# A table of change in volume per atom and distance to the site's neighbours for selenium-doped crystals

Using PBEsol in GPAW, we calculated the change in volume per atom and distance to the site's neighbours of 6 selenium-doped crystals, and the results are listed below.

```
crystal  crystal structure                      defect  change in volume (%)  mean distance to neighbours (Å)
CsICl2                R-3m  Se-doped, cell of 32 atoms                  −1.3                             2.40
NbWC2                P-6m2  Se-doped, cell of 32 atoms                   4.1                             2.48
CdGeAs2              I-42d  Se-doped, cell of 32 atoms                   1.0                             2.64
SnS2                 Fd-3m  Se-doped, cell of 24 atoms                   0.9                             2.68
Ca2AsCl               P3m1  Se-doped, cell of 36 atoms                  −0.1                             2.84
GeTe                   R3m  Se-doped, cell of 32 atoms                  −0.8                             2.90
```

No clear pattern connects distance to the site's neighbours with change in volume per atom across the table. The largest distance to the site's neighbours in the table belongs to Se-doped GeTe (2.90 Å). The smallest distance to the site's neighbours belongs to Se-doped CsICl2 (2.40 Å).